All maximum shift of a host atom, outward shift of the neighbours and defect formation energy values in the following table come from MACE-MPA-0 calculations in MACE. The table covers 13 point defects in crystals that contain oxygen.

```
crystal    crystal structure                                                                  defect  max. shift of a host atom (Å)  mean outward shift of neighbours (Å)  defect formation energy (eV)
LaYAl2O6                Imm2                                            Al vacancy, cell of 39 atoms                           0.26                                 0.148                        11.226
SrLaGaO4                I4mm                                            Ga vacancy, cell of 34 atoms                           0.30                                 0.112                         6.840
ZnAl2O4               spinel                                             O vacancy, cell of 27 atoms                           0.55                                -0.085                         6.308
ZnGa2O4               spinel                                            Zn vacancy, cell of 27 atoms                           0.09                                 0.085                         6.171
Si2GeO6                   C2                               O vacancy (site 2 of 3), cell of 35 atoms                           0.63                                -0.285                         5.929
Zr2SiGeO8              P-4m2                                     Ge-on-Zr antisite, cell of 24 atoms                           0.21                                -0.197                         5.360
MgZnO2                  P3m1  Zn vacancy, −4.5% biaxial strain in the (0001) plane, cell of 35 atoms                           0.34                                 0.142                         4.224
TiO2                P4_2/mnm      O vacancy, −1% biaxial strain in the (001) plane, cell of 47 atoms                           0.35                                 0.301                         3.992
GaInCdO4                Imma               O vacancy (next to 1 Cd, 1 Ga and 2 In), cell of 27 atoms                           0.53                                -0.106                         3.917
MgZn3O4                Pm-3m                                     Zn-on-Mg antisite, cell of 32 atoms                           0.02                                 0.023                         2.898
K2NbSbO6                Pmm2                               O vacancy (site 5 of 5), cell of 39 atoms                           0.11                                 0.112                         2.543
Zr4Al2CO               P-3m1                                            Al vacancy, cell of 31 atoms                           0.09                                -0.008                         2.119
PdO                 P4_2/mmc                                            Pd vacancy, cell of 31 atoms                           0.13                                 0.126                         0.195
```

No crystal in the table has an outward shift of the neighbours above that of the O vacancy in TiO2 (0.301 Å) or below that of the O vacancy in Si2GeO6 (-0.285 Å). Among these crystals, knowing the maximum shift of a host atom tells me little about the outward shift of the neighbours.